Using Quantum ESPRESSO 7.5 at the rev-vdW-DF2 level, we calculated the layer spacing, mean nearest-neighbour distance and interlayer binding energy of 12 sheets that contain selenium. The table summarizes the results.

```
crystal                           form  layer spacing (Å)  mean nearest-neighbour distance (Å)  binding energy of the two layers (J/m²)
In2SeS             parallel, S over Se              9.037                                2.604                                    0.152
GeSe              parallel, Ge over Se              5.364                                2.549                                    0.153
PbSe              parallel, Pb over Se              5.328                                2.811                                    0.157
GaSe           turned 180°, Se over Se              8.704                                2.465                                    0.159
HgGeSe2        turned 180°, Se over Se              8.381                                2.624                                    0.202
GaInSe2  turned 180°, Se over a hollow              8.223                                2.579                                    0.247
HfSeS             parallel, Se over Hf              6.191                                2.588                                    0.260
SnSeS          turned 180°, Se over Se              6.000                                2.647                                    0.271
WSe2     turned 180°, Se over a hollow              6.703                                2.543                                    0.303
MoSe2    turned 180°, Se over a hollow              6.635                                2.536                                    0.309
MoTeSe   turned 180°, Te over a hollow              6.925                                2.607                                    0.309
MoSeS     turned 180°, S over a hollow              6.421                                2.455                                    0.326
```

With 9.037 Å, In2SeS shows the largest layer spacing. PbSe shows the smallest, with 5.328 Å. Across these crystals, the layer spacing does not follow the mean nearest-neighbour distance in any evident way.